Results for crystals of space group I4/mmm that contain copper: Poisson's ratio and volume per atom

This table contains Poisson's ratio and volume per atom of 7 crystals of space group I4/mmm that contain copper. The values come from EAM calculations run in LAMMPS.

\begin{tabular}{lrr}
\hline
crystal & Poisson's ratio & volume per atom (Å³) \\
\hline
CoCu8 & 0.332 & 11.751 \\
Al2Cu & 0.322 & 13.432 \\
CoCu3 & 0.311 & 11.643 \\
CuPt8 & 0.381 & 14.548 \\
Fe5Cu3 & 0.376 & 11.963 \\
CuAg3 & 0.362 & 16.025 \\
CoNi2Cu2 & 0.297 & 11.283 \\
\hline
\end{tabular}

Poisson's ratio and volume per atom tend to move together here. Crystals with a higher Poisson's ratio mostly show a larger volume per atom. Compared with Al2Cu, CoCu8 has a higher Poisson's ratio (0.332 against 0.322) but a smaller volume per atom (11.751 Å³ against 13.432 Å³), contrary to the tendency. The mean volume per atom is 11.559 Å³ among the 3 crystals that contain cobalt and 13.992 Å³ among the rest.